### Table of formation energy, net spin moment per atom and lattice parameter c for crystals of space group P4_2nm that contain fluorine

The table lists the formation energy, net spin moment per atom and lattice parameter c of 8 crystals of space group P4_2nm that contain fluorine, calculated with PBE+U in VASP 6.6.1.

| crystal | formation energy (eV/atom) | net moment per atom (μB) | c (Å) |
|---|---|---|---|
| VInCoF6 | -2.537 | 0.0 | 10.125 |
| LiCoNiF6 | -2.494 | 0.0 | 9.189 |
| NaVPtF6 | -2.422 | 0.0 | 10.089 |
| CoNiAgF6 | -2.014 | 0.0 | 9.924 |
| VCuAgF6 | -2.273 | 0.1 | 9.970 |
| LiVZnF6 | -3.034 | 0.2 | 9.373 |
| AlFeAgF6 | -2.813 | 0.4 | 9.609 |
| LiMnCrF6 | -3.082 | 0.9 | 9.454 |

The 3 crystals that contain cobalt have a mean net spin moment per atom of 0.0 μB, the others a mean of 0.3 μB. Crystals with a higher formation energy mostly have a smaller net spin moment per atom, though not without exception. Compare VCuAgF6 and VInCoF6: the formation energy is -2.273 eV/atom for VCuAgF6 and -2.537 eV/atom for VInCoF6, yet the net spin moment per atom of VCuAgF6, 0.1 μB, is larger than that of VInCoF6, 0.0 μB.